The table below lists the mean nearest-neighbour distance and maximum zone-centre phonon frequency without LO shift of 11 crystals of space group P-3m1, all calculated with PBEsol in VASP.

```
crystal    mean nearest-neighbour distance (Å)  max. phonon at Γ, no LO shift (cm⁻¹)
Ga2O3                                     1.95                                540.24
Ca2NiPtO6                                 2.00                                681.92
Sr2NiPtO6                                 2.05                                644.48
Na2PtF6                                   2.09                                598.51
Cs2PdC2                                   2.22                               1823.67
MnCoS2                                    2.29                                323.99
Hf2PC                                     2.39                                542.32
Ni2Pt                                     2.49                                277.97
AlCu2Ag                                   2.59                                320.52
ZnPb2Te2S                                 2.91                                193.43
Y3Mg2Sn                                   3.16                                235.31
```

Among these crystals, ZnPb2Te2S has the lowest maximum zone-centre phonon frequency without LO shift, 193.43 cm⁻¹, while Cs2PdC2 has the highest maximum zone-centre phonon frequency without LO shift, 1823.67 cm⁻¹. There is a tendency in the table: a larger mean nearest-neighbour distance mostly comes with a lower maximum zone-centre phonon frequency without LO shift. The tendency does not hold for Cs2PdC2 and Ga2O3. The mean nearest-neighbour distance of Cs2PdC2 is larger, 2.22 Å compared with 1.95 Å, but its maximum zone-centre phonon frequency without LO shift, 1823.67 cm⁻¹, is higher than that of Ga2O3, 540.24 cm⁻¹.